## A comparison of mean nearest-neighbour distance, minimum direct gap and minimum optical phonon frequency for crystals of space group R32

For this report, the mean nearest-neighbour distance, minimum direct gap and minimum optical phonon frequency of 10 crystals of space group R32 were calculated with PBE using VASP, and the results are collected in the following table. It should be said that the mean atomic mass does not come from the calculations but simply from the formula of each crystal.

```
crystal    mean nearest-neighbour distance (Å)  mean atomic mass (u)  minimum direct gap (eV)  min. optical phonon at Γ (cm⁻¹)
YTlO3                                   2.2456                  68.3                     1.26                            93.68
SrY2SnO6                                2.1141                  48.0                     1.49                          -166.37
BaTiAl2O6                               1.9325                  33.5                     1.68                          -312.31
YAl5N6                                  1.9349                  25.7                     2.15                          -217.40
YInO3                                   2.2008                  50.3                     2.70                           128.72
LuGaO3                                  2.0720                  58.5                     2.86                           114.06
Al5BN6                                  1.7373                  19.1                     3.54                          -277.10
SrHfAl2O6                               1.9724                  41.6                     3.69                          -225.04
LuScO3                                  2.1446                  53.6                     4.35                           141.14
LuYAl2O6                                1.9639                  41.4                     5.27                           -63.96
```

Of all the crystals in the table, LuScO3 has the highest minimum optical phonon frequency at 141.14 cm⁻¹, while BaTiAl2O6 has the lowest minimum optical phonon frequency at -312.31 cm⁻¹. In most cases, the crystals with a higher minimum optical phonon frequency are also the ones whose mean nearest-neighbour distance is larger, so the two properties tend to rise together.

Not all crystals fit this pattern, as the case of LuScO3 and YTlO3 shows: the minimum optical phonon frequency of LuScO3 is higher (141.14 cm⁻¹ against 93.68 cm⁻¹), while its mean nearest-neighbour distance is smaller (2.1446 Å against 2.2456 Å). A mean minimum optical phonon frequency of -219.16 cm⁻¹ is found for the 5 crystals that contain aluminium, against 62.25 cm⁻¹ for all the others.

Any negative entries among the phonon frequencies in the table represent imaginary frequencies. These tell us that the structure cannot be stable in this form.